**Work function and density of states near the Fermi level of films that contain nickel**

The table lists the work function and density of states near the Fermi level of 11 films that contain nickel. All values were calculated with r2SCAN+rVV10 in the unnamed plane-wave code. The crystal structures had been relaxed with r2SCAN before these calculations.

| crystal | crystal structure | film | work function (eV) | DOS within 0.2 eV of the Fermi level (states/eV per atom) |
|---|---|---|---|---|
| ThInNi(10-10) | P-62m | 6.3 Å | 3.09 | 1.1 |
| FeCo4Ni4(001) | I4/mmm | 5.2 Å | 4.72 | 1.0 |
| Ni4PdPt2(11-20) | R3m | 4.0 Å | 4.64 | 0.8 |
| LaNi2P2(100) | I4/mmm | 5.9 Å | 3.87 | 0.8 |
| Y2Ni2Ge(100) | Immm | 8.2 Å | 3.55 | 0.7 |
| Ni3Sn3Bi(010) | Cm | 4.1 Å | 4.45 | 0.7 |
| Ni3Ag2Sn2(010) | Cm | 8.0 Å | 4.58 | 0.6 |
| GaNiPdAs(100) | Pmn2_1 | 5.2 Å | 4.65 | 0.6 |
| NiPdSiGe(001) | P2_1 | 5.6 Å | 4.73 | 0.4 |
| NiPt3Si4(010) | P2_1/m | 8.8 Å | 5.03 | 0.3 |
| NiSi(001) | P2_13 | 8.9 Å | 4.86 | 0.3 |

A similar work function does not mean a similar density of states near the Fermi level. FeCo4Ni4(001) has 4.72 eV and 1.0 states/eV per atom, while NiPdSiGe(001) has 4.73 eV and 0.4 states/eV per atom. Where the work function is larger, the density of states near the Fermi level is mostly lower. FeCo4Ni4(001) and Y2Ni2Ge(100) do not fit the tendency. The work function is 4.72 eV for FeCo4Ni4(001) and 3.55 eV for Y2Ni2Ge(100). The density of states near the Fermi level is 1.0 states/eV per atom for FeCo4Ni4(001) and 0.7 states/eV per atom for Y2Ni2Ge(100), so the density of states near the Fermi level of FeCo4Ni4(001) is higher. Ni4PdPt2(11-20) too goes against the tendency when set beside Ni3Sn3Bi(010). It has the larger work function of the two, 4.64 eV compared with 4.45 eV for Ni3Sn3Bi(010). Its density of states near the Fermi level, 0.8 states/eV per atom, is higher than the 0.7 states/eV per atom found for Ni3Sn3Bi(010). The mean density of states near the Fermi level is 0.3 states/eV per atom for the 3 crystals that contain silicon. It is 0.8 states/eV per atom for the remaining ones.